Films with (11-20) faces: surface energy, electron affinity, mean nearest-neighbour distance and minimum direct gap

The surface energy, electron affinity, mean nearest-neighbour distance and minimum direct gap given here for 13 films with (11-20) faces are computed values. They come from r2SCAN calculations carried out with the unnamed plane-wave code.

| crystal | crystal structure | film | surface energy (J/m²) | electron affinity (eV) | mean nearest-neighbour distance (Å) | minimum direct gap (eV) |
|---|---|---|---|---|---|---|
| GaCuO2(11-20) | R-3m | 7.4 Å | 1.22 | 3.769 | 1.8591 | 0.912 |
| Si3GeSnC3(11-20) | P3m1 | 8.3 Å | 0.92 | 4.262 | 1.9433 | 0.377 |
| LiSbO3(11-20) | R-3 | 7.8 Å | 1.43 | 4.892 | 1.9474 | 2.730 |
| ScInCdO4(11-20) | R3m | 3.4 Å | 0.97 | 3.821 | 2.0450 | 2.413 |
| LiCuS(11-20) | P6_3/mmc | 5.8 Å | 0.66 | 3.111 | 2.2526 | 2.687 |
| Mg2Zn2SeS3(11-20) | P3m1 | 3.9 Å | 0.46 | 2.888 | 2.3048 | 3.599 |
| AlGa3InP5(11-20) | R3m | 7.8 Å | 0.83 | 4.058 | 2.3523 | 1.897 |
| GaIn2P3(11-20) | P3m1 | 6.1 Å | 0.77 | 4.615 | 2.4337 | 1.095 |
| ZnCdSe2(11-20) | P3m1 | 8.2 Å | 0.30 | 3.885 | 2.4604 | 2.216 |
| Al4GaSb5(11-20) | R3m | 8.7 Å | 0.62 | 4.047 | 2.6528 | 1.419 |
| ZnCdTe2(11-20) | P3m1 | 8.8 Å | 0.22 | 3.395 | 2.6547 | 2.249 |
| MgHgTe2(11-20) | R3m | 4.6 Å | 0.23 | 3.401 | 2.7372 | 2.290 |
| Mg2CdHgTe4(11-20) | P3m1 | 11.4 Å | 0.26 | 3.807 | 2.7727 | 1.760 |

Of all crystals listed, LiSbO3(11-20) has the highest surface energy (1.43 J/m²). ZnCdTe2(11-20) has the lowest surface energy (0.22 J/m²). The mean nearest-neighbour distance generally decreases with increasing surface energy. This holds for most, though not necessarily all, of the crystals. Compare AlGa3InP5(11-20) with LiCuS(11-20). The surface energy is 0.83 J/m² for AlGa3InP5(11-20) and 0.66 J/m² for LiCuS(11-20). The mean nearest-neighbour distance, however, is 2.3523 Å for AlGa3InP5(11-20) and 2.2526 Å for LiCuS(11-20), so that of AlGa3InP5(11-20) is larger. 3 crystals in the table contain oxygen. Their mean surface energy is 1.21 J/m². The remaining crystals average 0.53 J/m².